**Volume per atom and density of crystals that contain boron**

Calculations with PBE+D3(BJ) in GPAW gave the volume per atom and density of 9 crystals that contain boron. The table below shows the results. The mean atomic mass was not computed in the calculations. It is derived from the formula.

| crystal | structure | volume per atom (Å³) | mean atomic mass (u) | density (g/cm³) |
|---|---|---|---|---|
| ScGaBAs3 | P6_3mc | 16.80 | 58.4 | 5.8 |
| AlGaBAs3 | P6_3mc | 17.83 | 55.4 | 5.2 |
| AlB2As3 | P-3m1 | 16.11 | 45.6 | 4.7 |
| AlB3PN3 | P3m1 | 8.25 | 16.6 | 3.3 |
| Al3B3SbP2N3 | P-62m | 14.53 | 28.3 | 3.2 |
| InB3AsN3 | Pmm2 | 18.35 | 33.0 | 3.0 |
| BPO4 | I-4 | 10.62 | 17.6 | 2.8 |
| AlB2N3 | P-6m2 | 10.51 | 15.1 | 2.4 |
| BPS4 | I222 | 21.21 | 28.3 | 2.2 |

Most crystals with a higher mean atomic mass also show a larger volume per atom. The tendency does not hold for ScGaBAs3 and BPS4. The mean atomic mass of ScGaBAs3 is higher: 58.4 u against 28.3 u. But its volume per atom is smaller: 16.80 Å³ against 21.21 Å³.